For 9 crystals of two elements, the table gives the formation energy and Fermi velocity as calculated with PBE+D3(BJ) in GPAW. Mean atomic mass is fixed by the formula and is not a result of the calculations.

```
crystal            formation energy (eV/atom)  mean Fermi velocity (×10⁵ m/s)  mean atomic mass (u)
AgF2 (fluorite)                        -0.931                           1.051                 48.62
InS (zinc blende)                      -0.303                           4.628                 73.44
WP2 (I4/mmm)                           -0.155                           6.837                 81.93
BiSe (NiAs type)                       -0.173                           8.135                143.98
TaAs2 (I4/mmm)                         -0.343                           9.039                110.26
PtAs2 (P-3m1)                          -0.181                          10.481                114.97
CuSe3 (P4/mmm)                          0.126                          11.685                 75.11
BiTe (R-3m)                            -0.092                          11.930                168.29
CdAg (CsCl type)                       -0.076                          14.569                110.14
```

CuSe3 has the highest formation energy in the table, 0.126 eV/atom, and AgF2 the lowest formation energy, -0.931 eV/atom. Formation energy and Fermi velocity mostly rise together: a higher formation energy usually means a higher Fermi velocity. One exception is WP2 compared with TaAs2: a higher formation energy (-0.155 eV/atom against -0.343 eV/atom), but a lower Fermi velocity (6.837 ×10⁵ m/s against 9.039 ×10⁵ m/s).